Band gaps of crystals that contain tellurium

For this table we took 16 crystals that contain tellurium and ran r2SCAN+rVV10 calculations in VASP 6.6.1 to get their band gaps. Before any of this, the crystal structures had been relaxed with HSE06. Mean atomic mass was taken straight from the formula rather than from the calculations.

| crystal | structure | band gap (eV) | mean atomic mass (u) |
|---|---|---|---|
| Al2HgTe4 | P-42m | 1.085 | 109.28 |
| Be4CdTe5 | I-4m2 | 2.074 | 78.65 |
| CaAl2Te4 | P-42m | 1.552 | 86.35 |
| AlGaTeS2 | Pmm2 | 2.626 | 57.69 |
| CuAgHgSiTe4 | I-4 | 0.192 | 113.81 |
| Ag2HgSiTe2SeO | Cm | 0.606 | 99.32 |
| Mg5CdTe6 | Pm | 2.490 | 83.29 |
| GaAgTe2 | I-42d | 0.703 | 108.20 |
| MgCd2Te3 | Pm | 1.641 | 105.32 |
| CdTe | R3m | 1.138 | 120.00 |
| CdCuAgSiTe4 | I-4 | 0.620 | 102.79 |
| Al2CdTe4 | P-42m | 1.872 | 96.68 |
| MgTe | R3m | 3.065 | 75.95 |
| ZnAl2Te4 | P-42m | 1.978 | 89.96 |
| Ag2HgSiTe3O | Cm | 0.571 | 105.40 |
| MgCd5Te6 | Pm | 1.382 | 112.66 |

Looking down the band gap column, MgTe came out on top with 3.065 eV, while CuAgHgSiTe4 was at the other end with 0.192 eV. When we lined up mean atomic mass against band gap, the crystals with a higher mean atomic mass mostly had a smaller band gap, though not in every case. Take CdTe and Ag2HgSiTe3O. CdTe had a higher mean atomic mass (120.00 u vs. 105.40 u) but a larger band gap (1.138 eV vs. 0.571 eV), which went against the trend. CuAgHgSiTe4 had a mean atomic mass of 113.81 u and MgCd5Te6 one of 112.66 u, nearly equal, yet the band gap of CuAgHgSiTe4 was 0.192 eV and that of MgCd5Te6 was 1.382 eV.